For 14 crystals that contain indium, the minimum direct gap and effective electron mass were calculated with r2SCAN, using GPAW. The results are given in the following table. The structures used were those relaxed previously with PBE, a separate method. The mean atomic mass requires no calculation of the kind described here. It is fixed by the formula.

| crystal | structure | minimum direct gap (eV) | electron mass (mₑ) | mean atomic mass (u) |
|---|---|---|---|---|
| AlGaInAs3 | P3m1 | 0.44 | 0.045 | 72.72 |
| Ga3In3AsP5 | P3m1 | 0.48 | 0.087 | 65.29 |
| InCu7O4 | C2/m | 0.78 | 0.236 | 51.97 |
| AlGaIn2N4 | Cm | 1.12 | 0.131 | 47.80 |
| LaIn2N3 | P-3m1 | 1.16 | 0.148 | 68.43 |
| ScInN2 | P4/mmm | 1.17 | 0.123 | 46.95 |
| Be2InN2Cl | P-6m2 | 1.20 | 0.292 | 32.72 |
| AlIn2N3 | P-3m1 | 1.42 | 0.143 | 49.77 |
| AlInP2 | P-4m2 | 2.07 | 0.321 | 50.94 |
| Al3Ga2InN6 | Cm | 2.43 | 0.229 | 34.94 |
| Lu2GaInO6 | P-6m2 | 2.62 | 0.350 | 63.05 |
| ScInN2 | R-3m | 2.82 | 0.735 | 46.95 |
| InB3N4 | P-43m | 3.86 | 0.833 | 25.41 |
| Cs2NaInF6 | Fm-3m | 6.14 | 0.587 | 51.76 |

A larger minimum direct gap mostly goes together with a larger effective electron mass in this table. ScInN2 (P4/mmm) and InCu7O4 do not follow the tendency. The minimum direct gap is 1.17 eV for ScInN2 (P4/mmm) and 0.78 eV for InCu7O4, so larger for ScInN2 (P4/mmm), while the effective electron mass of ScInN2 (P4/mmm) (0.123 mₑ) is smaller than that of InCu7O4 (0.236 mₑ). The effective electron mass ranges from 0.045 mₑ for AlGaInAs3 to 0.833 mₑ for InB3N4.